Table of zinc vacancies with their outward shift of the neighbours and maximum shift of a host atom

I calculated the outward shift of the neighbours and maximum shift of a host atom for 15 zinc vacancies with MACE-MPA-0+D3(BJ), using MACE, and put the results in the table below.

```
crystal     crystal structure                                                                  defect  mean outward shift of neighbours (Å)  max. shift of a host atom (Å)
ZnGeN2                    R3m  Zn vacancy, −0.8% biaxial strain in the (0001) plane, cell of 27 atoms                                 -0.03                          0.077
Zn4Si3GeN8                 P1                              Zn vacancy (site 1 of 4), cell of 31 atoms                                  0.09                          0.104
Zn4CdS5                   R3m                              Zn vacancy (site 4 of 4), cell of 29 atoms                                 -0.05                          0.142
ZnCdSn2O6                  R3                                            Zn vacancy, cell of 39 atoms                                  0.08                          0.161
Zn3SeS2                  P3m1                              Zn vacancy (next to 4 S), cell of 23 atoms                                 -0.10                          0.171
Zn2CdO3                  P3m1                              Zn vacancy (site 2 of 2), cell of 23 atoms                                  0.17                          0.175
MgZn3Te4                I-42m                              Zn vacancy (site 2 of 2), cell of 31 atoms                                 -0.23                          0.243
MgZn3O4                  P3m1                              Zn vacancy (site 3 of 3), cell of 31 atoms                                  0.12                          0.256
Zn2SeS                  P-4m2                                            Zn vacancy, cell of 31 atoms                                 -0.15                          0.261
Zn3CdO4                  P3m1                              Zn vacancy (site 1 of 3), cell of 31 atoms                                  0.16                          0.281
MgZn5Te6                   Cm                              Zn vacancy (site 2 of 5), cell of 23 atoms                                 -0.22                          0.284
ZnSiO3                    R32                                            Zn vacancy, cell of 39 atoms                                 -0.01                          0.336
Zn3Cd2S5                  R3m                              Zn vacancy (site 3 of 3), cell of 29 atoms                                 -0.09                          0.340
Mg2ZnCdO4                  Cm                              Zn vacancy (site 1 of 2), cell of 31 atoms                                  0.18                          0.435
ZnHgSeS                   R3m                              Zn vacancy (next to 4 S), cell of 47 atoms                                 -0.08                          0.456
```

The outward shift of the neighbours and the maximum shift of a host atom don't appear to be related in any obvious way here.